For 6 films with (11-20) faces that contain germanium, we calculated the ionisation energy, band gap and surface energy relative to the bulk and H2 with PBE as implemented in VASP 6.6.1.

\begin{tabular}{lrrrrr}
\hline
crystal & crystal structure & film & ionisation energy (eV) & band gap (eV) & surface energy against bulk and H2 (J/m²) \\
\hline
SiGe3(11-20) & P3m1 & 4.0 Å, H-capped & 5.459 & 2.6 & 0.248 \\
SiGe(11-20) & P-3m1 & 5.9 Å, H-capped & 5.083 & 1.9 & 0.208 \\
Si3Ge2Sn(11-20) & P3m1 & 4.1 Å, H-capped & 5.040 & 2.0 & 0.158 \\
Si4GeSn(11-20) & P3m1 & 6.1 Å, H-capped & 4.826 & 1.5 & 0.127 \\
SiGe3Sn2(11-20) & P3m1 & 6.4 Å, H-capped & 4.698 & 1.0 & 0.274 \\
Ge(11-20) & R-3 & 7.5 Å, H-capped & 4.665 & 1.0 & 0.421 \\
\hline
\end{tabular}

Crystals with a higher ionisation energy tend to have a larger band gap as well. SiGe(11-20) and Si3Ge2Sn(11-20) run against this tendency. SiGe(11-20) has the higher ionisation energy of the two (5.083 eV against 5.040 eV), yet its band gap is smaller (1.9 eV against 2.0 eV).